### Formation energy and mean nearest-neighbour distance of crystals that contain scandium

The table lists formation energy and mean nearest-neighbour distance for 12 crystals that contain scandium, calculated with PBEsol in ABINIT.

```
crystal     structure  formation energy (eV/atom)  mean nearest-neighbour distance (Å)
Sc2GaInO6         R-3                     -2.6003                                2.031
Sc2BiClO4      P4/mmm                     -2.5288                                2.152
LuYSc2O6           R3                     -3.5885                                2.120
ScAl3Ga4P8       Fmm2                     -0.5064                                2.378
LiScO2       P4_12_12                     -2.9109                                1.956
ScAl2GaO6          R3                     -2.9147                                1.899
ScInO3            R32                     -2.5893                                2.093
Sc2GaInO6       P-6m2                     -2.6048                                2.029
Sc2AlN3        I4/mmm                     -1.7696                                2.092
Y2Sc3N5          Immm                     -1.9568                                2.277
Sc3Si2Cl        P-3m1                     -0.8975                                2.656
Sc2GeTe4         Cccm                     -0.7993                                2.883
```

In most pairs of crystals, the one with the higher formation energy also has the larger mean nearest-neighbour distance. The comparison of Sc2GaInO6 (R-3) with LuYSc2O6 runs against the tendency: the formation energy of Sc2GaInO6 (R-3) is higher (-2.6003 eV/atom against -3.5885 eV/atom), whereas its mean nearest-neighbour distance is smaller (2.031 Å against 2.120 Å). Among these crystals, Sc2GeTe4 has the largest mean nearest-neighbour distance, 2.883 Å, and ScAl2GaO6 has the smallest, 1.899 Å.